The table below lists the ionisation energy, minimum direct gap and electron affinity of 7 films with (11-20) faces, all calculated with LDA in SIESTA. The crystal structures were relaxed beforehand with r2SCAN.

```
crystal             crystal structure   film  ionisation energy (eV)  minimum direct gap (eV)  electron affinity (eV)
Na2PdC2(11-20)                  P-3m1  6.7 Å                    4.04                     0.65                    3.39
ScInCu2O4(11-20)                P-3m1  4.9 Å                    4.70                     0.66                    4.13
In2SbAs(11-20)                   P3m1  6.7 Å                    5.12                     1.11                    4.39
Ga2In3As3P2(11-20)                R3m  8.2 Å                    5.17                     1.20                    3.99
AlGaPN(11-20)                    P3m1  5.2 Å                    5.49                     1.24                    4.42
ScInO3(11-20)                     R3m  6.8 Å                    6.35                     2.48                    4.05
InGaZnO4(11-20)                   R3m  8.2 Å                    6.37                     1.57                    4.92
```

Of all the entries, ScInO3(11-20) shows the largest minimum direct gap (2.48 eV) and Na2PdC2(11-20) the smallest (0.65 eV). There is a general tendency for the minimum direct gap to be larger where the ionisation energy is higher, with some exceptions. The trend breaks for InGaZnO4(11-20) relative to ScInO3(11-20), where a higher ionisation energy (6.37 eV rather than 6.35 eV) comes with a minimum direct gap that is smaller, namely 1.57 eV rather than 2.48 eV. ScInO3(11-20) and InGaZnO4(11-20) have nearly the same ionisation energy (6.35 eV and 6.37 eV), yet their minimum direct gap differs clearly, at 2.48 eV and 1.57 eV.